**Crystals of three elements compared by mean nearest-neighbour distance, formation energy and density**

Here we compare mean nearest-neighbour distance, formation energy and density for 14 crystals of three elements. The values come from calculations with MACE-MPA-0, run in MACE. The formula fixes the mean atomic mass. It is not an output of the calculations.

```
crystal,structure,mean nearest-neighbour distance (Å),formation energy (eV/atom),density (g/cm³),mean atomic mass (u)
Ti2SiC,Pmm2,2.28,-0.324,4.2,34.0
Mg3Sn2O7,Cmc2_1,2.04,-2.283,5.1,35.2
TiMn2B6,R-3m,1.90,-0.528,5.3,24.7
Ti2InB,P6_3/mmc,2.40,-0.400,5.8,55.3
YGaN2,P4/mmm,2.31,-0.685,6.0,46.7
Ga2Cd3O6,R3m,2.10,-1.433,6.3,52.1
La3YO6,P3m1,2.39,-3.592,6.3,60.2
AlGa4N5,C2/m,2.10,-0.262,6.6,37.6
CaPd2Ge2,I4/mmm,2.68,-0.720,6.9,79.6
MoSbN,P4/nmm,2.10,0.406,7.4,77.2
SrHfO3,I4/mcm,2.20,-3.551,7.5,62.8
ZrInN2,P4/mmm,2.33,-0.579,7.6,58.5
TaNbP2,P-6m2,2.52,-0.920,9.0,84.0
TaAlFe2,Heusler,2.56,-0.419,10.3,79.9
```

Mean nearest-neighbour distance and mean atomic mass tend to move together. Where the mean nearest-neighbour distance is larger, the mean atomic mass is mostly higher. One exception is Ti2InB compared with MoSbN. The mean nearest-neighbour distance of Ti2InB is larger (2.40 Å against 2.10 Å). Its mean atomic mass, 55.3 u, is still lower than the 77.2 u of MoSbN. Compare the two ends. CaPd2Ge2 shows the largest mean nearest-neighbour distance, 2.68 Å. TiMn2B6 shows the smallest mean nearest-neighbour distance, 1.90 Å.